## Computed mean nearest-neighbour distance and minimum optical phonon frequency for a set of elemental crystals

The table lists the mean nearest-neighbour distance and minimum optical phonon frequency of 8 elemental crystals, all calculated with LDA in CP2K 2026.2.

| crystal | structure | mean nearest-neighbour distance (Å) | min. optical phonon at Γ (cm⁻¹) |
|---|---|---|---|
| Te | P3_121 | 2.9285 | 79.7 |
| Si | Ia-3 | 2.3200 | 159.7 |
| C | Ia-3 | 1.4451 | 775.6 |
| Si | Cmcm | 2.3199 | 55.2 |
| B | R-3m | 1.7061 | 498.4 |
| Ge | Ia-3 | 2.4114 | 81.3 |
| Bi | I4_1/amd | 3.2089 | 42.7 |
| C | Cmcm | 1.5134 | 235.9 |

There is a tendency for the mean nearest-neighbour distance to be smaller in crystals whose minimum optical phonon frequency is higher. Compare Ge with Si (Cmcm): a higher minimum optical phonon frequency for Ge (81.3 cm⁻¹ against 55.2 cm⁻¹) comes with a larger mean nearest-neighbour distance (2.4114 Å against 2.3199 Å). The largest mean nearest-neighbour distance belongs to Bi (3.2089 Å), the smallest mean nearest-neighbour distance to C (Ia-3) (1.4451 Å).